In this exercise we look at 11 crystals of space group P-6m2. Their elastic constant C13, mean nearest-neighbour distance, elastic constant C11 and shear modulus were calculated with EAM, using LAMMPS, and are listed in the table.

```json
[
  {"crystal": "Al7Ag", "C13 (GPa)": 57.2, "mean nearest-neighbour distance (Å)": 2.835, "C11 (GPa)": 138.60, "shear modulus (GPa)": 25.80},
  {"crystal": "CoNiPd2", "C13 (GPa)": 107.5, "mean nearest-neighbour distance (Å)": 2.647, "C11 (GPa)": 253.01, "shear modulus (GPa)": 49.94},
  {"crystal": "Fe9Ni", "C13 (GPa)": 52.0, "mean nearest-neighbour distance (Å)": 2.547, "C11 (GPa)": 156.19, "shear modulus (GPa)": 28.51},
  {"crystal": "Ni3Pd", "C13 (GPa)": 79.2, "mean nearest-neighbour distance (Å)": 2.518, "C11 (GPa)": 240.21, "shear modulus (GPa)": 55.00},
  {"crystal": "Co2NiPd", "C13 (GPa)": 115.2, "mean nearest-neighbour distance (Å)": 2.514, "C11 (GPa)": 254.20, "shear modulus (GPa)": 60.69},
  {"crystal": "Fe2CoNi", "C13 (GPa)": 76.8, "mean nearest-neighbour distance (Å)": 2.513, "C11 (GPa)": 215.59, "shear modulus (GPa)": 45.90},
  {"crystal": "Co5Cu3", "C13 (GPa)": 89.5, "mean nearest-neighbour distance (Å)": 2.511, "C11 (GPa)": 242.89, "shear modulus (GPa)": 57.71},
  {"crystal": "Ni5Pd", "C13 (GPa)": 82.0, "mean nearest-neighbour distance (Å)": 2.508, "C11 (GPa)": 267.23, "shear modulus (GPa)": 61.18},
  {"crystal": "Co6NiPt", "C13 (GPa)": 136.8, "mean nearest-neighbour distance (Å)": 2.501, "C11 (GPa)": 268.78, "shear modulus (GPa)": 65.74},
  {"crystal": "FeNi2", "C13 (GPa)": 64.7, "mean nearest-neighbour distance (Å)": 2.500, "C11 (GPa)": 246.85, "shear modulus (GPa)": 54.44},
  {"crystal": "FeNi9", "C13 (GPa)": 72.5, "mean nearest-neighbour distance (Å)": 2.488, "C11 (GPa)": 284.29, "shear modulus (GPa)": 67.22}
]
```

On the whole, the elastic constant C11 is higher where the shear modulus is higher. Ni3Pd goes against this tendency. Its shear modulus is higher than that of CoNiPd2 (55.00 GPa against 49.94 GPa), yet its elastic constant C11, 240.21 GPa, is lower than the 253.01 GPa of CoNiPd2.